**Calculated elastic constant C13 and longitudinal speed of sound of crystals of space group P3m1**

For 19 crystals of space group P3m1, I computed the elastic constant C13 and longitudinal speed of sound with VASP 6.6.1 at the PBEsol level, and the results are collected in the following table.

```
crystal       C13 (GPa)  longitudinal speed of sound (km/s)
TaNbN               203                                6.09
Zr2NbCN2            187                                8.25
TiMoGe              134                                5.03
HfTiCN              119                                6.93
ZrTa3Al2C2          117                                5.91
YScIn2N4            107                                5.47
MgBeO2              102                                8.80
MgZnO2              101                                6.70
MgSnN2               71                                6.27
GeSiC2               55                                9.58
Zn2CdHgSe2S2         42                                3.94
Zn6TeS5              42                                4.99
Zn4TeS3              40                                4.78
Zn6Se5S              38                                4.50
MgZnCdSe3            37                                4.02
ZnHgTeS              37                                3.21
Cd3HgTe2S2           35                                3.33
CdHgTeS              34                                3.13
Cd2HgTe2Se           31                                3.09
```

The table shows a general trend of higher elastic constants C13 in crystals with higher longitudinal speeds of sound. GeSiC2 does not fit this tendency: its longitudinal speed of sound is higher than that of TiMoGe (9.58 km/s against 5.03 km/s), yet its elastic constant C13 is lower (55 GPa against 134 GPa). The mean elastic constant C13 is 137 GPa for the 5 crystals that contain nitrogen and 60 GPa for the others. TiMoGe and Zn6TeS5 are almost alike in longitudinal speed of sound, at 5.03 km/s and 4.99 km/s, while their elastic constant C13 differs clearly, being 134 GPa for TiMoGe and 42 GPa for Zn6TeS5. The elastic constant C13 is highest for TaNbN and lowest for Cd2HgTe2Se, with values of 203 GPa and 31 GPa.